In the following table, 12 crystals with the wurtzite structure are compared by their minimum optical phonon frequency, maximum zone-centre phonon frequency without LO shift, volume per atom and lattice parameter c. These values come from calculations with MACE-MPA-0+D3(BJ) in MACE.

```
crystal  min. optical phonon at Γ (cm⁻¹)  max. phonon at Γ, no LO shift (cm⁻¹)  volume per atom (Å³)  c (Å)
CuI                                   34                                 151.6                26.612  6.966
GaN                                  134                                 670.5                11.411  5.210
GaAs                                  68                                 256.0                22.943  6.599
GaSb                                  45                                 214.0                28.628  7.057
ZnSe                                  53                                 212.0                22.920  6.574
AuI                                   20                                 111.5                32.984  7.174
ZnO                                   91                                 521.3                12.155  5.282
ZnTe                                  37                                 180.1                28.698  7.078
MgO                                  182                                 529.1                11.798  5.099
AgI                                   16                                 124.9                34.461  7.598
LiI                                   28                                 315.1                30.878  7.282
BN                                   487                                1096.3                 5.770  4.166
```

Crystals with a larger lattice parameter c mostly have a larger volume per atom as well, although this is a tendency and not a strict rule. An exception is GaN: its lattice parameter c is larger than that of MgO (5.210 Å against 5.099 Å), yet its volume per atom is smaller (11.411 Å³ against 11.798 Å³).